### A survey of crystals of space group I4/mmm that contain fluorine: computed mean nearest-neighbour distance, density, band gap and formation energy

Calculations with SIESTA at the LDA level supply the mean nearest-neighbour distance, density, band gap and formation energy of the 9 crystals of space group I4/mmm that contain fluorine assembled in the table.

```
crystal     mean nearest-neighbour distance (Å)  density (g/cm³)  band gap (eV)  formation energy (eV/atom)
K2MgF4                                     2.12            3.048          6.737                       -3.51
NaBrF                                      2.26            3.783          0.412                       -2.08
Cd3Br4F2                                   2.39            4.537          1.819                       -1.37
CsBrF                                      2.53            4.678          2.365                       -2.30
Ba3Sc2O5F2                                 2.25            5.666          3.952                       -3.89
Ba3Y2O5F2                                  2.35            5.673          3.638                       -3.77
Mg2CdPbF8                                  2.22            5.953          3.766                       -3.11
Ba3In2O5F2                                 2.31            6.532          1.880                       -2.93
HfF2                                       2.26           10.315          0.000                       -2.55
```

- The formation energy spans the range from -3.89 eV/atom for Ba3Sc2O5F2 to -1.37 eV/atom for Cd3Br4F2.
- On the whole, the band gap and the formation energy move in opposite directions: where the band gap is larger, the formation energy is usually lower.
- One departure from the trend concerns Cd3Br4F2 and HfF2. Although the band gap of Cd3Br4F2 is larger, at 1.819 eV compared with 0.000 eV, its formation energy is higher, -1.37 eV/atom against -2.55 eV/atom.

As is usual for LDA, the calculated band gaps are likely to be smaller than measured values. LDA usually gives volumes slightly smaller than measured ones, and hence densities that are slightly too high.